# Data for crystals with the rock-salt structure: calculated heat capacity at 300 K and lattice parameter a

Listed here are 7 crystals with the rock-salt structure with their heat capacity at 300 K and lattice parameter a. These are calculated values, obtained with r2SCAN in VASP, not measurements.

```
crystal  isobaric heat capacity at 300 K (J/(K·mol of atoms))  a (Å)
AlN                                                        16  4.034
BaO                                                        24  5.584
TiN                                                        19  4.240
MgO                                                        18  4.195
GaN                                                        20  4.224
InAs                                                       26  5.685
SrS                                                        24  6.048
```

The heat capacity at 300 K ranges from 16 J/(K·mol of atoms) for AlN to 26 J/(K·mol of atoms) for InAs. Broadly, the heat capacity at 300 K follows the lattice parameter a: a larger lattice parameter a mostly goes with a higher heat capacity at 300 K.

TiN and GaN show an exception. The lattice parameter a is larger for TiN (4.240 Å, against 4.224 Å for GaN), yet the heat capacity at 300 K of TiN is lower: 19 J/(K·mol of atoms) against 20 J/(K·mol of atoms). Of the crystals listed, 3 contain nitrogen. Their mean heat capacity at 300 K is 18 J/(K·mol of atoms), while that of the others is 23 J/(K·mol of atoms).